Calculated change in volume per atom and distance to the site's neighbours of point defects in crystals that contain gallium

The table below lists the change in volume per atom and distance to the site's neighbours of 16 point defects in crystals that contain gallium, as calculated with PBE in GPAW 26.7.0.

<table>
<tr><th>crystal</th><th>crystal structure</th><th>defect</th><th>change in volume (%)</th><th>mean distance to neighbours (Å)</th></tr>
<tr><td>Ga2Cd</td><td>CdI2 type</td><td>Si-doped, cell of 27 atoms</td><td>-0.757</td><td>3.026</td></tr>
<tr><td>ZrGa2</td><td>Cmmm</td><td>12.5% Zn</td><td>-0.455</td><td>2.926</td></tr>
<tr><td>GaInSb2</td><td>P3m1</td><td>25% Sn</td><td>-0.226</td><td>2.828</td></tr>
<tr><td>GaInCu2S4</td><td>I-4</td><td>Pb-doped, cell of 32 atoms</td><td>5.602</td><td>2.788</td></tr>
<tr><td>GaAuTe2</td><td>P3m1</td><td>11.1% Zn</td><td>-0.805</td><td>2.759</td></tr>
<tr><td>AlGa3Sb4</td><td>Pm</td><td>Ge-doped, cell of 32 atoms</td><td>0.618</td><td>2.750</td></tr>
<tr><td>GaSb</td><td>wurtzite</td><td>25% Te</td><td>3.268</td><td>2.746</td></tr>
<tr><td>GaBi</td><td>zinc blende</td><td>25% Se</td><td>-3.287</td><td>2.688</td></tr>
<tr><td>Ga3Te4</td><td>Fd-3m</td><td>8.33% Zn</td><td>-0.832</td><td>2.687</td></tr>
<tr><td>GaInP2</td><td>P3m1</td><td>Hg-doped, cell of 36 atoms</td><td>0.955</td><td>2.572</td></tr>
<tr><td>Ga3Fe</td><td>P4_2/mnm</td><td>12.5% Cu</td><td>0.801</td><td>2.548</td></tr>
<tr><td>GaAlAs2</td><td>Cm</td><td>16.7% Si</td><td>-0.473</td><td>2.471</td></tr>
<tr><td>Ga3AlAs4</td><td>Pm</td><td>16.7% Zn</td><td>-0.579</td><td>2.464</td></tr>
<tr><td>GaInCu2Se4</td><td>I-4</td><td>Si-doped, cell of 32 atoms</td><td>0.167</td><td>2.463</td></tr>
<tr><td>Al2Ga3As5</td><td>Imm2</td><td>Si-doped, cell of 30 atoms</td><td>0.525</td><td>2.441</td></tr>
<tr><td>GaAs</td><td>wurtzite</td><td>Fe-doped, cell of 36 atoms</td><td>-0.446</td><td>2.421</td></tr>
</table>

Of the crystals in the table, Si-doped Ga2Cd had the largest distance to the site's neighbours, at 3.026 Å, and Fe-doped GaAs the smallest, at 2.421 Å. Knowing the change in volume per atom of a crystal in this table gave little indication of its distance to the site's neighbours. Averaged over the 4 crystals that contain arsenic, the distance to the site's neighbours was 2.449 Å, and over the remaining ones 2.732 Å.